The table contains 6 crystals that contain molybdenum. For each crystal it shows the bulk modulus, formation energy, shear modulus and volume per atom, calculated with SevenNet-0 in SevenNet.

<table>
<tr><th>crystal</th><th>structure</th><th>bulk modulus (GPa)</th><th>formation energy (eV/atom)</th><th>shear modulus (GPa)</th><th>volume per atom (Å³)</th></tr>
<tr><td>TiMoN2</td><td>R-3m</td><td>432.60</td><td>-1.068</td><td>92.3</td><td>9.6</td></tr>
<tr><td>TiMoSi</td><td>P-62m</td><td>168.06</td><td>-0.746</td><td>47.6</td><td>15.2</td></tr>
<tr><td>WMoSiC</td><td>P31m</td><td>245.08</td><td>-0.225</td><td>67.3</td><td>12.9</td></tr>
<tr><td>Re2WMo5</td><td>P-4m2</td><td>321.44</td><td>-0.115</td><td>79.7</td><td>15.9</td></tr>
<tr><td>Rb2MoAsP</td><td>Immm</td><td>45.50</td><td>-0.048</td><td>22.4</td><td>27.0</td></tr>
<tr><td>AgPtMo2</td><td>Pmm2</td><td>229.47</td><td>0.047</td><td>36.9</td><td>15.8</td></tr>
</table>

Crystals with a larger volume per atom mostly have a higher formation energy as well. This is a tendency, not a strict rule. Compare TiMoSi and WMoSiC. TiMoSi has the larger volume per atom, 15.2 Å³ against 12.9 Å³. Its formation energy, however, is lower: -0.746 eV/atom against -0.225 eV/atom.